We consider 12 point defects in crystals that contain sulfur. Their distance to the site's neighbours and change in volume per atom were calculated at the SevenNet-0 level with SevenNet 0.13.0 and are listed in the table.

```
crystal,crystal structure,defect,mean distance to neighbours (Å),change in volume (%)
CdHg5S6,Pm,20% Al,2.3516,-3.52
Zn4SeS3,P3m1,16.7% As,2.4048,0.06
MnCu2SnS4,I-42m,25% Mg,2.4460,4.44
Zn4HgS5,R3m,"As-doped, cell of 30 atoms",2.4893,0.91
AgGaS2,I-42d,"In-doped, cell of 32 atoms",2.4938,1.71
InCuTeS,R3m,"Pt-doped, cell of 28 atoms",2.5441,0.63
GaCuHg2S4,I-4,10% Ag,2.5595,-0.66
ZnS,P6_3mc,6.25% Sn,2.6503,2.84
PbS,rock salt,"As-doped, cell of 32 atoms",3.0020,0.26
Pb7Te2S5,C2/m,"Li-doped, cell of 28 atoms",3.0310,-0.60
Mg2SnS3,P-3m1,"Br-doped, cell of 54 atoms",3.1356,3.86
Sr4Se3S,R-3m,"Cl-doped, cell of 32 atoms",3.1865,0.60
```

Among these crystals, MnCu2SnS4 with 25% Mg has the largest change in volume per atom, 4.44 %, and CdHg5S6 with 20% Al the smallest, -3.52 %. Within this table, the distance to the site's neighbours and the change in volume per atom show no clear relation. A mean change in volume per atom of -1.09 % is found for the 3 crystals that contain mercury, compared with 1.53 % for the rest.